Computed density and minimum direct gap for crystals of space group P-43m that contain nitrogen

The values in this table come from PBE calculations in GPAW and cover the density and minimum direct gap of 7 crystals of space group P-43m that contain nitrogen.

```
crystal,density (g/cm³),minimum direct gap (eV)
AlIn3N4,6.133,0.455
B4AsN3,4.249,0.579
GaAl3N4,3.872,3.227
Sc3InN4,4.266,2.194
Y3AlN4,4.494,0.724
Al3InN4,4.403,2.401
AlB3N4,3.379,3.588
```

The density ranges from 3.379 g/cm³ for AlB3N4 to 6.133 g/cm³ for AlIn3N4. Crystals with a higher density mostly have a smaller minimum direct gap.

The tendency does not hold between Al3InN4 and B4AsN3: the density is 4.403 g/cm³ for Al3InN4 and 4.249 g/cm³ for B4AsN3, but the minimum direct gap is 2.401 eV for Al3InN4 and 0.579 eV for B4AsN3, so Al3InN4 has the larger minimum direct gap. A close match in density (4.249 g/cm³ for B4AsN3, 4.266 g/cm³ for Sc3InN4) comes with a clear difference in minimum direct gap (0.579 eV for B4AsN3, 2.194 eV for Sc3InN4). Averaged over the 3 crystals that contain indium, the density is 4.934 g/cm³, compared with 3.998 g/cm³ for the rest.